This table covers band gaps for 8 crystals of space group I-4. The numbers come from calculations. They were run in the unnamed plane-wave code with HSE06. The geometries were not relaxed in this step. They had been relaxed with PBEsol before. The mean atomic mass comes straight from the chemical formula. It is not part of the calculations.

```
crystal	mean atomic mass (u)	band gap (eV)
NaH2N	9.75	3.4
CuAuRe2O8	63.41	2.0
NaAuRe2O8	60.03	2.6
MgCu2SnS4	49.79	1.4
CdCu2SnS4	60.81	1.0
KH2N	13.78	3.0
AlIn2BN4	40.43	2.5
LiH2N	5.74	4.9
```

- The band gap tends to go against the mean atomic mass. Crystals whose mean atomic mass is higher mostly have a band gap that is smaller.
- Not every pair fits. CuAuRe2O8 has the higher mean atomic mass, 63.41 u compared with 49.79 u for MgCu2SnS4. Its band gap, 2.0 eV, is larger than the 1.4 eV of MgCu2SnS4.
- One element moves down its group in LiH2N 4.9 eV, NaH2N 3.4 eV, KH2N 3.0 eV. Each step lowers the band gap.